The table below holds 6 crystals of space group R-3m. Its columns give the density and formation energy. The values come from calculations with PBEsol in ABINIT. The column for mean atomic mass comes from the chemical formula alone.

```
crystal   density (g/cm³)  formation energy (eV/atom)  mean atomic mass (u)
GaCuO2                6.3                     −1.3720                  41.3
GaInO2                7.1                     −1.5047                  54.1
GaAgO2                7.3                     −1.2957                  52.4
ScAuO2                8.4                     −2.2694                  68.5
Hf3Ge3N8              8.8                     −0.8280                  61.8
GaAuO2               10.4                     −1.2199                  74.7
```

The highest density in the table is that of GaAuO2. The lowest is that of GaCuO2. The density and the mean atomic mass tend to go together. A higher density mostly comes with a higher mean atomic mass. An exception appears with GaAgO2 and GaInO2. Of the two, GaAgO2 has the higher density: 7.3 g/cm³ versus 7.1 g/cm³. Its mean atomic mass, however, is lower: 52.4 u versus 54.1 u. One rule links the quantities. Density equals mean atomic mass over volume per atom. In u and Å³, a factor of 1.6605 converts the result to g/cm³. Down one group, in the series GaCuO2 6.3 g/cm³, GaAgO2 7.3 g/cm³, GaAuO2 10.4 g/cm³, the density increases steadily.